**Table of Debye temperature and lattice parameter a for crystals of space group P3_121**

For 6 crystals of space group P3_121, the table gives Debye temperature and lattice parameter a as calculated with PET-OMAD-S in UPET 0.3.1. The mean atomic mass needs no calculation beyond the formula.

```
crystal  mean atomic mass (u)  elastic Debye temperature (K)  a (Å)
HgTe                      164                            129  4.506
BeH2                        4                            910  4.106
BeCl2                      27                            310  5.726
SiO2                       20                            545  4.958
Te                        128                            208  4.343
BeF2                       16                            449  4.759
```

At 910 K, the Debye temperature of BeH2 is the highest in the table. At 129 K, that of HgTe is the lowest. The Debye temperature mostly falls as the mean atomic mass rises: a higher mean atomic mass tends to mean a lower Debye temperature. SiO2 and BeF2 run against this: SiO2 has the higher mean atomic mass (20 u against 16 u), yet its Debye temperature is higher (545 K against 449 K).